# Results for crystals of three elements: Poisson's ratio, bulk modulus and shear modulus

I computed the Poisson's ratio, bulk modulus and shear modulus for 11 crystals of three elements with PBE+U, using VASP, and collect the results in the following table.

| crystal | structure | Poisson's ratio | bulk modulus (GPa) | shear modulus (GPa) |
|---|---|---|---|---|
| K2LiSb | Cmcm | 0.2607 | 14.41 | 8.21 |
| GeCO4 | F-43m | 0.4490 | 149.59 | 15.81 |
| CsCaF3 | cubic perovskite | 0.2618 | 47.35 | 26.81 |
| LuNiP | half-Heusler | 0.3254 | 117.67 | 46.51 |
| WMoO6 | Amm2 | 0.2986 | 118.57 | 55.16 |
| VFeSb | half-Heusler | 0.3253 | 155.15 | 61.35 |
| ZrSnO3 | cubic perovskite | 0.2982 | 157.36 | 73.39 |
| Ce3ZrO8 | P4/mmm | 0.3312 | 193.78 | 73.71 |
| NbFeSb | half-Heusler | 0.2965 | 167.45 | 78.83 |
| TaFeSb | half-Heusler | 0.2864 | 176.92 | 88.14 |
| W2MoO9 | Cmmm | 0.2362 | 170.36 | 109.09 |

Knowing the Poisson's ratio of a crystal in this table tells me little about its shear modulus. In the series VFeSb 0.3253, NbFeSb 0.2965, TaFeSb 0.2864, one element moves down its group and the Poisson's ratio decreases every time.